The table lists the effective electron mass and minimum direct gap of 13 crystals of four elements, calculated with PBEsol in CP2K. Geometries were taken from a preceding PBE relaxation. The mean atomic mass column is obtained from composition alone, not from the calculations.

| crystal | electron mass (mₑ) | minimum direct gap (eV) | mean atomic mass (u) |
|---|---|---|---|
| SrAl2SnO6 (R32) | 0.240 | 0.7 | 35.6 |
| LaNb2AlO8 (C2) | 2.486 | 2.5 | 40.0 |
| KLuTi2O6 (Amm2) | 1.815 | 2.8 | 40.6 |
| LaTi2AgO6 (P4/mmm) | 0.594 | 2.0 | 43.9 |
| LaYNb2O8 (C2) | 1.296 | 3.7 | 45.1 |
| Sr3HfTi2O9 (P4/mmm) | 0.612 | 2.1 | 45.4 |
| Sr2TaAlO6 (P4/mmm) | 0.417 | 1.7 | 47.9 |
| Ba3HfTi2O9 (Amm2) | 0.798 | 2.5 | 55.3 |
| Ba2SrSn3O9 (P-3m1) | 0.122 | 0.6 | 57.5 |
| Ba2TaAlO6 (P4/mmm) | 0.423 | 1.4 | 57.9 |
| LuYTa2O8 (P2) | 1.999 | 4.4 | 62.8 |
| Ba2SrHf3O9 (P-3m1) | 0.470 | 3.8 | 69.4 |
| ZnSn2PbO4 (I4mm) | 0.461 | 1.6 | 71.7 |

The data show a general trend of effective electron mass rising with minimum direct gap. Compared with LaNb2AlO8, Ba2SrHf3O9 has a larger minimum direct gap (3.8 eV against 2.5 eV), while its effective electron mass is smaller (0.470 mₑ against 2.486 mₑ). The 3 crystals that contain tin have a mean minimum direct gap of 1.0 eV, against 2.7 eV for the remainder.